**Computed band gaps for crystals of space group R3**

We calculated the band gaps of 12 crystals of space group R3 with LDA, running the calculations in Quantum ESPRESSO. The table gathers the results. The structures used here were relaxed beforehand with PBEsol, another method. The mean atomic mass is listed for convenience. It is taken from the formula, not from the calculations.

| crystal | mean atomic mass (u) | band gap (eV) |
|---|---|---|
| Li2TaOsSe6 | 85.9 | 0.00 |
| Zn2HgO3 | 63.2 | 0.00 |
| Co3NiSi4 | 43.5 | 0.00 |
| Li2TaOsS6 | 57.7 | 0.00 |
| Li2TaOsO6 | 48.1 | 0.00 |
| MgCdSn2O6 | 47.0 | 1.67 |
| NaLiMn2Cl6 | 35.3 | 1.71 |
| NaLiHfMoO6 | 40.0 | 2.23 |
| AlGa2InO6 | 37.7 | 2.63 |
| Sc2Al3In3O12 | 35.4 | 3.05 |
| ScAlGa2O6 | 30.7 | 3.98 |
| ScAl3O6 | 22.2 | 5.07 |

Group the crystals by whether they contain scandium. The 3 that do have a mean band gap of 4.03 eV, the others one of 0.92 eV. Sort the rows by mean atomic mass and the band gap mostly drops as you go, so a higher mean atomic mass usually means a smaller band gap. The trend breaks for AlGa2InO6 and NaLiMn2Cl6: AlGa2InO6 has a higher mean atomic mass (37.7 u, against 35.3 u for NaLiMn2Cl6), but the band gap of AlGa2InO6 is larger, at 2.63 eV against 1.71 eV.

It is common for LDA to give band gaps below the measured values. We cannot tell from these calculations whether all of the crystals can be made. Some of them exist only on paper.